PBEsol calculations in Quantum ESPRESSO 7.5 gave the maximum gap near the Fermi level, distance to the site's neighbours, substitution energy and change in volume per atom listed here for 9 germanium-doped crystals.

```
crystal,crystal structure,defect,max. gap near the Fermi level (eV),mean distance to neighbours (Å),substitution energy (eV),change in volume (%)
BN,wurtzite,"Ge-doped, cell of 36 atoms",4.524,1.8140,8.804,4.82
BaZrP2O8,P-3m1,"Ge-doped, cell of 36 atoms",3.978,1.7472,5.268,1.61
AlB2N3,I-4m2,"Ge-doped, cell of 30 atoms",2.916,1.8488,4.684,0.61
ScAlO3,R32,"Ge-doped, cell of 40 atoms",2.788,2.0750,5.173,1.62
ZrO2,rutile,"Ge-doped, cell of 24 atoms",2.765,1.9497,5.883,-3.20
Al2AsP,R3m,"Ge-doped, +0.5% biaxial strain in the (0001) plane, cell of 28 atoms",1.305,2.4475,1.739,-0.19
AlGaInP3,Imm2,"Ge-doped, cell of 30 atoms",1.090,2.5082,1.876,0.80
SiB3,Imma,"Ge-doped, cell of 32 atoms",0.915,2.1126,3.020,3.23
AlGa2AsP2,P3m1,"Ge-doped, cell of 24 atoms",0.714,2.4322,1.633,0.42
```

Of all entries, Ge-doped AlGaInP3 has the largest distance to the site's neighbours, at 2.5082 Å, while Ge-doped BaZrP2O8 has the smallest, at 1.7472 Å. The maximum gap near the Fermi level mostly falls as the distance to the site's neighbours rises: a larger distance to the site's neighbours tends to come with a smaller maximum gap near the Fermi level.

Ge-doped Al2AsP goes against this: its distance to the site's neighbours is larger than that of Ge-doped SiB3 (2.4475 Å against 2.1126 Å), yet its maximum gap near the Fermi level is larger (1.305 eV against 0.915 eV). Ge-doped AlGaInP3 and Ge-doped AlGa2AsP2 form one more exception, as Ge-doped AlGaInP3 has the larger distance to the site's neighbours of the two (2.5082 Å and 2.4322 Å) but a larger maximum gap near the Fermi level (1.090 eV and 0.714 eV). Defect energies are for neutral defects, with atoms exchanged with the pure elements.